### Basal-plane lattice thermal conductivity at 300 K, density and volume per atom of crystals that contain gallium

These are calculated values, not measured ones: basal-plane lattice thermal conductivity at 300 K, density and volume per atom for 11 crystals that contain gallium, computed with PET-OMat-S using UPET 0.3.1.

| crystal | structure | basal-plane lattice thermal conductivity at 300 K (W/(m K)) | density (g/cm³) | volume per atom (Å³) |
|---|---|---|---|---|
| GaAlN2 | I-42d | 80.2 | 4.6 | 11.187 |
| AlGa7N8 | P3m1 | 107.0 | 5.6 | 11.613 |
| Al3Ga2InN6 | P3m1 | 102.1 | 4.9 | 11.851 |
| GaBAs2 | P-4m2 | 47.6 | 5.2 | 18.512 |
| AlGa3P4 | I-42m | 46.8 | 3.6 | 20.872 |
| AlGa2InP4 | I-42m | 31.2 | 3.8 | 22.145 |
| GaAl3As4 | I-42m | 36.6 | 4.0 | 23.616 |
| AlGa2As3 | I-4m2 | 29.4 | 4.6 | 23.720 |
| AlGa2InAs4 | I-42m | 17.1 | 4.8 | 25.101 |
| Ga2S3 | I4_1md | 4.5 | 3.1 | 25.364 |
| MgGa2Se4 | I-42m | 10.2 | 4.4 | 26.110 |

- AlGa7N8 has the highest basal-plane lattice thermal conductivity at 300 K in the table at 107.0 W/(m K), and Ga2S3 the lowest basal-plane lattice thermal conductivity at 300 K at 4.5 W/(m K).
- There is a tendency for the basal-plane lattice thermal conductivity at 300 K to be lower where the volume per atom is larger.
- Compare AlGa7N8 with GaAlN2: at 11.613 Å³ against 11.187 Å³, the volume per atom of AlGa7N8 is larger, while its basal-plane lattice thermal conductivity at 300 K of 107.0 W/(m K) is higher than the 80.2 W/(m K) of GaAlN2.